This table holds the elastic constant C44 and longitudinal speed of sound for 10 crystals of two elements. None of it is measured: the numbers were computed with PET-MAD-S 1.6+D3(BJ), using UPET 0.3.1.

```
crystal               C44 (GPa)  longitudinal speed of sound (km/s)
HgTe (P3_221)             18.63                                2.09
TaP (I4_1md)             102.27                                5.29
Mg2Si (antifluorite)      50.75                                8.01
Zr3N4 (Fd-3m)            116.02                                7.75
SrSe (rock salt)          23.89                                4.39
Si3N4 (Fd-3m)            336.39                               12.59
ZnSe (R3m)                24.51                                4.37
SiSe2 (I-42d)             34.76                                3.66
Sn3N4 (Fd-3m)            138.27                                6.64
InSb (wurtzite)           16.32                                3.56
```

On the whole, the elastic constant C44 goes up as the longitudinal speed of sound goes up. Expect some exceptions. Take Mg2Si (longitudinal speed of sound 8.01 km/s, elastic constant C44 50.75 GPa) and Sn3N4 (longitudinal speed of sound 6.64 km/s, elastic constant C44 138.27 GPa). The first has the higher longitudinal speed of sound, but its elastic constant C44 is lower, which goes against the trend.